**Computed maximum shift of a host atom and outward shift of the neighbours for antimony vacancies**

Each row is one of 14 antimony vacancies, and the columns give its maximum shift of a host atom and outward shift of the neighbours as calculated with PBEsol using VASP 6.6.1.

```
crystal      crystal structure                                                defect  max. shift of a host atom (Å)  mean outward shift of neighbours (Å)
Al2GaSb3                    Cm            Sb vacancy (site 1 of 4), cell of 35 atoms                           0.82                                -0.313
Al6Sb5As                    Pm            Sb vacancy (site 4 of 5), cell of 23 atoms                           0.89                                -0.245
Sb4AsTe4Br                   –     Sb vacancy (site 4 of 4), sheet, cell of 19 atoms                           2.10                                -0.347
NaSbO3                     R-3                          Sb vacancy, cell of 39 atoms                           0.40                                 0.273
NbCo2SbS2               Pmn2_1                          Sb vacancy, cell of 23 atoms                           0.56                                 0.207
AlSb                        P1            Sb vacancy (site 5 of 5), cell of 29 atoms                           0.31                                 0.258
Al3Sb2As                  Imm2                          Sb vacancy, cell of 29 atoms                           0.70                                -0.351
Al2Ga3InSb6               P3m1  Sb vacancy (next to 1 Al and 3 Ga), cell of 35 atoms                           0.72                                -0.506
Ga5Sb2As3                   Cm            Sb vacancy (site 2 of 2), cell of 29 atoms                           0.64                                -0.332
Al3GaSb2As2                 Pm            Sb vacancy (site 1 of 2), cell of 31 atoms                           0.63                                -0.232
Sb2Te2Se                     –                   Sb vacancy, sheet, cell of 34 atoms                           0.17                                -0.071
CsSb2Se4                   P-1            Sb vacancy (5-fold site), cell of 27 atoms                           1.00                                -0.204
Al7Sb2As2P3                R3m            Sb vacancy (site 1 of 2), cell of 55 atoms                           0.48                                -0.235
Mg4AlSb                   R-3m                          Sb vacancy, cell of 23 atoms                           0.29                                -0.196
```

The maximum shift of a host atom ranges from 0.17 Å for the Sb vacancy in Sb2Te2Se up to 2.10 Å for the Sb vacancy in Sb4AsTe4Br. There is a clear tendency in the table. Crystals whose maximum shift of a host atom is larger usually have an outward shift of the neighbours that is smaller. An exception is the Sb vacancy in CsSb2Se4: its maximum shift of a host atom is larger than that of the Sb vacancy in Ga5Sb2As3 (1.00 Å against 0.64 Å), yet its outward shift of the neighbours is larger (-0.204 Å against -0.332 Å).